This table covers 6 crystals of space group C2/m. The columns give band gaps, calculated with TASK in VASP. These calculations start from structures relaxed with another method, r2SCAN+D3(BJ). No calculation is needed for the mean atomic mass. The formula gives it.

```
crystal    mean atomic mass (u)  band gap (eV)
Nb2Sn3S10                    58            0.3
O                            16            1.5
Al2GaTe3                     84            2.3
ZrHf4S10                     75            1.8
NbMoS4                       53            0.0
ZrMo2O8                      37            3.8
```

No clear link between the mean atomic mass and the band gap appears here. ZrMo2O8 has the largest band gap in the table, 3.8 eV. The smallest band gap belongs to NbMoS4, with 0.0 eV. 3 crystals contain sulfur. Their mean band gap is 0.7 eV. For the others it is 2.5 eV.